Densities of states near the Fermi level in a set of crystals that contain tantalum

For 6 crystals that contain tantalum, the densities of states near the Fermi level were calculated with revPBE using VASP 6.6.1, and the results are collected in the table below. Structural relaxation was carried out separately, with PBE, before the present calculations were run. The column for mean atomic mass follows from each formula alone and is independent of the calculations.

| crystal | structure | DOS within 0.2 eV of the Fermi level (states/eV per atom) | mean atomic mass (u) |
|---|---|---|---|
| Ta6GaPb | Pm-3 | 1.388 | 170 |
| Ta2AsP | Imm2 | 0.139 | 117 |
| Sr2LaTaAs4 | C2/m | 0.200 | 99 |
| TiTaSiGe | Pmn2_1 | 0.622 | 82 |
| TaNbC2 | P-6m2 | 0.430 | 74 |
| TiTa2C3 | P-3m1 | 0.324 | 74 |

The density of states near the Fermi level ranges from 0.139 states/eV per atom for Ta2AsP up to 1.388 states/eV per atom for Ta6GaPb. In this table the density of states near the Fermi level and the mean atomic mass vary without any obvious connection to one another.